## Overview of the calculated minimum direct gaps of crystals that contain phosphorus

The table reports minimum direct gaps for 9 crystals that contain phosphorus. These values were not measured but calculated, with PBE+D3(BJ) in ABINIT. The crystal structures had previously been relaxed with PBE. It should be kept in mind that the mean atomic mass follows from the formula and is not a calculated result.

<table>
<tr><th>crystal</th><th>structure</th><th>mean atomic mass (u)</th><th>minimum direct gap (eV)</th></tr>
<tr><td>Al4SbAs2P</td><td>Pmm2</td><td>51.31</td><td>0.84</td></tr>
<tr><td>GaAlP2</td><td>R3m</td><td>39.66</td><td>1.74</td></tr>
<tr><td>GaAlP2</td><td>P3m1</td><td>39.66</td><td>1.64</td></tr>
<tr><td>Al4SbP3</td><td>R3m</td><td>40.33</td><td>0.63</td></tr>
<tr><td>Sr4P2O</td><td>I4/mmm</td><td>61.20</td><td>1.31</td></tr>
<tr><td>AlB2SbP2</td><td>P3m1</td><td>38.72</td><td>0.47</td></tr>
<tr><td>Ga2AsP</td><td>R3m</td><td>61.34</td><td>0.72</td></tr>
<tr><td>Al2GaInP4</td><td>Pm</td><td>45.30</td><td>1.32</td></tr>
<tr><td>Al2AsP</td><td>R3m</td><td>39.96</td><td>2.10</td></tr>
</table>

The minimum direct gap and the mean atomic mass do not appear to be related in any systematic way here.